**Calculated band gaps of crystals that contain zirconium**

The following 6 crystals that contain zirconium are shown with band gaps. The calculations used WC and were run in SIESTA. The structures were relaxed with HSE06 before these calculations. The mean atomic mass comes from the chemical formula, not from the calculations.

```
crystal            mean atomic mass (u)  band gap (eV)
Ba2ZrO4 (I4/mmm)                  61.41           3.00
ScZrTaO6 (P4_2nm)                 45.90           3.19
ZrAl2PbO6 (R32)                   44.84           2.15
BaZrAl2O6 (R32)                   37.85           3.08
SrZrAl2O6 (R32)                   32.88           3.57
CaZrAl2O6 (R32)                   28.13           3.76
```

The band gap is largest for CaZrAl2O6 (3.76 eV) and smallest for ZrAl2PbO6 (2.15 eV). Most pairs of crystals follow one pattern. The one with the larger band gap has the lower mean atomic mass. An exception is Ba2ZrO4. It has a larger band gap than ZrAl2PbO6 (3.00 eV and 2.15 eV), yet a higher mean atomic mass (61.41 u and 44.84 u). Along CaZrAl2O6 3.76 eV, SrZrAl2O6 3.57 eV, BaZrAl2O6 3.08 eV, one element is replaced by the next one down its group. The band gap goes down each time. Some of these crystals exist only on paper. Calculations of this kind do not show which ones can be made.